The table lists the density of states near the Fermi level and Fermi velocity of 13 crystals that contain platinum, calculated with PBEsol in Elk. The geometries used here were taken from earlier relaxations with r2SCAN. The mean atomic mass column was determined from the composition alone and did not depend on the calculations.

| crystal | structure | mean atomic mass (u) | DOS within 0.2 eV of the Fermi level (states/eV per atom) | mean Fermi velocity (×10⁵ m/s) |
|---|---|---|---|---|
| VPt | CsCl type | 123 | 1.8 | 2.96 |
| VPt | Pmma | 123 | 1.0 | 3.12 |
| PtRu | CsCl type | 148 | 1.5 | 3.89 |
| PtRu3 | Pmm2 | 125 | 1.1 | 3.90 |
| TiPt | CsCl type | 121 | 1.4 | 4.00 |
| Pt2WMo | P4/mmm | 167 | 0.8 | 4.13 |
| NbPt | CsCl type | 144 | 1.5 | 4.46 |
| TaPt | CsCl type | 188 | 1.4 | 4.48 |
| PtIr | R-3m | 194 | 1.3 | 4.83 |
| PtRu2 | Immm | 132 | 0.8 | 4.84 |
| PtGe2 | P6/mmm | 113 | 0.7 | 6.13 |
| Au2Pt | Immm | 196 | 0.4 | 7.62 |
| Al2NiPt | Heusler | 77 | 0.4 | 7.96 |

The density of states near the Fermi level fell steadily down the group, as shown by the series VPt (CsCl type) 1.8 states/eV per atom, NbPt 1.5 states/eV per atom, TaPt 1.4 states/eV per atom. On the whole, the density of states near the Fermi level and the Fermi velocity moved in opposite directions: crystals whose density of states near the Fermi level was higher mostly had a lower Fermi velocity. The trend was broken by NbPt and VPt (Pmma): although the density of states near the Fermi level was higher for NbPt (1.5 states/eV per atom) than for VPt (Pmma) (1.0 states/eV per atom), the Fermi velocity of NbPt was higher, at 4.46 ×10⁵ m/s against 3.12 ×10⁵ m/s. PtIr and Pt2WMo also ran counter to the tendency, in that PtIr had a higher density of states near the Fermi level than Pt2WMo (1.3 states/eV per atom and 0.8 states/eV per atom, respectively) but a Fermi velocity that was higher (4.83 ×10⁵ m/s compared with 4.13 ×10⁵ m/s).